Crystals of space group P2/c: density, volume per atom and formation energy

For 8 crystals of space group P2/c, density, volume per atom and formation energy were computed with MACE-MPA-0+D3(BJ), using MACE, and are collected below. The mean atomic mass follows from the formula alone and is not an output of the runs.

| crystal | density (g/cm³) | volume per atom (Å³) | mean atomic mass (u) | formation energy (eV/atom) |
|---|---|---|---|---|
| TaInO4 | 8.1 | 12.3 | 59.96 | −2.5664 |
| YTaO4 | 7.4 | 12.4 | 55.64 | −3.4847 |
| HfSnO4 | 7.2 | 13.9 | 60.20 | −2.7735 |
| Zn2SO4 | 3.7 | 14.4 | 32.40 | −1.3100 |
| K3SbO4 | 3.8 | 16.3 | 37.88 | −1.7998 |
| TiCl4 | 2.4 | 26.1 | 37.93 | −1.7572 |
| HfCl4 | 3.8 | 27.8 | 64.06 | −2.0700 |
| ZrCl4 | 2.7 | 28.4 | 46.60 | −2.0088 |

At the top of the range sits TaInO4, with a density of 8.1 g/cm³. TiCl4 is at the bottom with 2.4 g/cm³. Crystals with a higher density tend to have a smaller volume per atom, though not in every case. Not every pair follows the tendency. The density of HfCl4 is higher than that of Zn2SO4 (3.8 g/cm³ versus 3.7 g/cm³), while its volume per atom of 27.8 Å³ is larger than the 14.4 Å³ of Zn2SO4.